Table of Young's modulus, longitudinal speed of sound and mean nearest-neighbour distance for a set of crystals that contain magnesium

Calculations with PBE in VASP have now been completed for 9 crystals that contain magnesium, and the table presents the resulting Young's modulus, longitudinal speed of sound and mean nearest-neighbour distance.

```
crystal     structure  Young's modulus (GPa)  longitudinal speed of sound (km/s)  mean nearest-neighbour distance (Å)
MgZn2Cd2S5        R3m                  58.10                                 4.7                                2.434
PrMg3           Fm-3m                  66.83                                 4.7                                3.207
MgZnCd2Se4        I-4                  47.09                                 3.9                                2.554
MgSc2SiO6       P-6m2                 130.42                                 7.8                                1.890
Mg4SnN4         P-43m                 187.63                                 7.5                                2.099
MgZnSnO4         Imma                 149.53                                 6.4                                2.031
Mg2SiSnP4         I-4                  78.88                                 6.1                                2.375
Mg2AsBr           R3m                  24.53                                 3.4                                2.580
BaMgS2           R-3m                  60.47                                 4.7                                2.843
```

A higher longitudinal speed of sound is, for the most part, accompanied by a smaller mean nearest-neighbour distance. One departure from the trend concerns PrMg3 and MgZnCd2Se4. With a longitudinal speed of sound of 4.7 km/s, PrMg3 lies above MgZnCd2Se4 at 3.9 km/s, but its mean nearest-neighbour distance, 3.207 Å, is larger than that of MgZnCd2Se4, 2.554 Å. Of the crystals in the table, PrMg3 has the largest mean nearest-neighbour distance, at 3.207 Å, and MgSc2SiO6 the smallest, at 1.890 Å.